**Crystals of three elements and their calculated cohesive energies**

For 11 crystals of three elements, the cohesive energies were obtained from r2SCAN+rVV10 calculations in the unnamed plane-wave code and are collected in the following table. The mean atomic mass in the table is not a result of the calculations but follows directly from the chemical formula.

```
crystal                 mean atomic mass (u)  cohesive energy (eV/atom)
HfSiO4 (I4_1/amd)                       45.1                       7.33
ScOF (P2_1/c)                           26.7                       6.78
WSeS (P-3m1)                            98.3                       5.48
TiSeS (P3m1)                            53.0                       4.98
MoSeS (P-3m1)                           69.0                       4.78
ZnSnN2 (Pna2_1)                         53.0                       3.84
SnSeS (P3m1)                            76.6                       3.55
CsGeBr3 (Pm-3m)                         89.1                       3.09
LiInTe2 (chalcopyrite)                  94.2                       3.07
Ge2Sb2Te5 (Cm)                         114.1                       2.96
GeSb2Te4 (R-3m)                        118.1                       2.79
```

On the whole, crystals with a higher cohesive energy are found to have a lower mean atomic mass. This tendency does not hold for WSeS and ZnSnN2. Although WSeS has the higher cohesive energy of the two (5.48 eV/atom against 3.84 eV/atom), its mean atomic mass, 98.3 u, is higher than that of ZnSnN2, 53.0 u.